# Calculated effective electron mass and effective hole mass for crystals of three elements

Table lists 9 crystals of three elements with effective electron mass and effective hole mass, calculated with LAK in VASP 6.6.1. Input structures: relaxed with r2SCAN+D3(BJ).

```
crystal,structure,electron mass (mₑ),hole mass (mₑ)
GaInS3,Cmc2_1,0.29,0.84
GaInSe2,R3m,0.15,0.30
ScAlCl6,R3,2.35,2.03
Sb2Te2Se,P-1,0.13,0.10
CaPbF4,P4/nmm,0.65,2.37
SrPbF4,P4/nmm,0.64,2.73
Hf2TiS6,C2/m,0.81,0.72
Sn2Se3S,P2_1/m,0.37,0.47
ZnSn3O4,Pmm2,0.46,0.51
```

Where the effective electron mass is larger, the effective hole mass is mostly larger too. ScAlCl6 vs SrPbF4: the effective electron mass of ScAlCl6 is larger (2.35 mₑ vs 0.64 mₑ), its effective hole mass smaller (2.03 mₑ vs 2.73 mₑ). Contrary to the trend. One more deviation concerns ZnSn3O4 and GaInS3. Of the two, ZnSn3O4 has the larger effective electron mass, 0.46 mₑ to 0.29 mₑ. Its effective hole mass (0.51 mₑ) is nevertheless smaller than that of GaInS3 (0.84 mₑ). ScAlCl6 has the largest effective electron mass in the table, 2.35 mₑ. Sb2Te2Se has the smallest, 0.13 mₑ. Mean effective electron mass: 0.22 mₑ for the 3 crystals that contain selenium, 0.87 mₑ for the others.